Calculated mean nearest-neighbour distance and density for a set of crystals of space group C2/m

Using PET-OMat-S within UPET 0.3.1, we calculated the mean nearest-neighbour distance and density of 9 crystals of space group C2/m. The results are collected in the table. Unlike the other columns, the mean atomic mass is determined by the formula alone and not by the calculations.

```
crystal     mean atomic mass (u)  mean nearest-neighbour distance (Å)  density (g/cm³)
HfTi                       113.2                                 2.97            9.402
TaNbN2                      75.5                                 2.15           11.373
ZrHf2Sn3N8                  65.5                                 2.14            7.994
YInN2                       57.9                                 2.37            6.887
Al6WMo                      55.2                                 2.70            6.052
Nb4CrN5                     49.4                                 2.13            7.708
ZnSnO3                      46.4                                 1.99            6.028
Li2VGaO4                    24.8                                 2.06            4.401
Li3Al2NiO6                  19.1                                 1.95            3.785
```

Among the crystals considered, HfTi has the largest mean nearest-neighbour distance (2.97 Å), while Li3Al2NiO6 has the smallest (1.95 Å). A larger mean nearest-neighbour distance is, for the most part, accompanied by a higher mean atomic mass. One departure from the trend concerns Al6WMo and TaNbN2: the mean nearest-neighbour distance of Al6WMo is larger (2.70 Å versus 2.15 Å), yet its mean atomic mass (55.2 u) is lower than that of TaNbN2 (75.5 u).